Here are 11 point defects in crystals that contain indium, and for each one we've got the defect formation energy, outward shift of the neighbours and maximum shift of a host atom, computed with PBE using VASP.

```
crystal     crystal structure                                             defect  defect formation energy (eV)  mean outward shift of neighbours (Å)  max. shift of a host atom (Å)
AlGaIn2N4                P3m1                Al-on-Ga antisite, cell of 32 atoms                          -1.7                                 -0.05                            0.1
Mg2In3Ag3               P-6m2  Ag-on-Mg antisite (site 2 of 2), cell of 24 atoms                           0.3                                 -0.01                            0.1
LaIn3              Cu3Au type                La-on-In antisite, cell of 32 atoms                          -0.2                                  0.05                            0.1
AlInCdO4                  R3m                In-on-Cd antisite, cell of 28 atoms                          -0.5                                 -0.07                            0.1
In6Sb5As                P-4m2  As-on-Sb antisite (site 1 of 3), cell of 24 atoms                          -0.1                                 -0.13                            0.1
AlGa2InO6                  Cm  In-on-Ga antisite (4-fold site), cell of 30 atoms                           1.7                                  0.16                            0.2
Al3In2Sb5                 R3m  Al-on-Sb antisite (site 5 of 5), cell of 30 atoms                           2.0                                 -0.14                            0.2
NaSrIn3P4               P-43m                 P-on-In antisite, cell of 36 atoms                           2.1                                 -0.26                            0.3
Al5GaInAs7                 Cm         As vacancy (site 7 of 7), cell of 27 atoms                           4.0                                 -0.16                            0.5
In2TeC                    R3m         In vacancy (3-fold site), cell of 27 atoms                           3.2                                  0.54                            0.5
AlInSbN                  P3m1                       Sb vacancy, cell of 35 atoms                           0.5                                 -0.47                            0.5
```

Roughly speaking, crystals with a larger maximum shift of a host atom tend to have a higher defect formation energy too. It doesn't hold for the Sb vacancy in AlInSbN compared with the Al-on-Sb antisite in Al3In2Sb5. Its maximum shift of a host atom is larger (0.5 Å against 0.2 Å), yet its defect formation energy, at 0.5 eV, is lower than that of the Al-on-Sb antisite in Al3In2Sb5, at 2.0 eV. The range of defect formation energy runs from -1.7 eV for the Al-on-Ga antisite in AlGaIn2N4 up to 4.0 eV for the As vacancy in Al5GaInAs7.

A note on the defects: they are neutral, and the energies assume atoms are exchanged with the pure elements.